Point defects in crystals that contain oxygen: distance to the site's neighbours and change in volume per atom

This memo reports distance to the site's neighbours and change in volume per atom for 12 point defects in crystals that contain oxygen. All values come from PET-OMat-S+D3(BJ) calculations in UPET 0.3.1.

```
crystal     crystal structure                      defect  mean distance to neighbours (Å)  change in volume (%)
TaSbO5                     Pm  Zr-doped, cell of 28 atoms                            2.081                  2.00
Ti2CO2                  I-4m2  As-doped, cell of 25 atoms                            2.581                  4.91
Ba2LaTaO6                C2/m  Ag-doped, cell of 40 atoms                            2.670                 −0.64
Al2Ga2GeO8               C2/m   F-doped, cell of 26 atoms                            2.129                  1.89
CsCuO                    Cmcm  Pb-doped, cell of 36 atoms                            2.237                  3.50
Si3GeO8                  Cmmm  Nb-doped, cell of 48 atoms                            1.976                  1.73
Sc2Si2O7                 C2/m  Sb-doped, cell of 33 atoms                            1.963                  2.73
MgZnH4O4                 C2/m  Cu-doped, cell of 40 atoms                            2.132                 −0.95
SrTiO3       cubic perovskite  Hf-doped, cell of 35 atoms                            2.041                  2.29
Bi2BrClO2                P4mm  Cd-doped, cell of 24 atoms                            2.374                 −0.26
TiO2                 I4_1/amd   H-doped, cell of 30 atoms                            2.046                  0.01
Bi2SeO2                I4/mmm   P-doped, cell of 25 atoms                            2.591                  4.69
```

The distance to the site's neighbours ranges from 1.963 Å for Sb-doped Sc2Si2O7 up to 2.670 Å for Ag-doped Ba2LaTaO6. The table shows no clear relation between the change in volume per atom and the distance to the site's neighbours.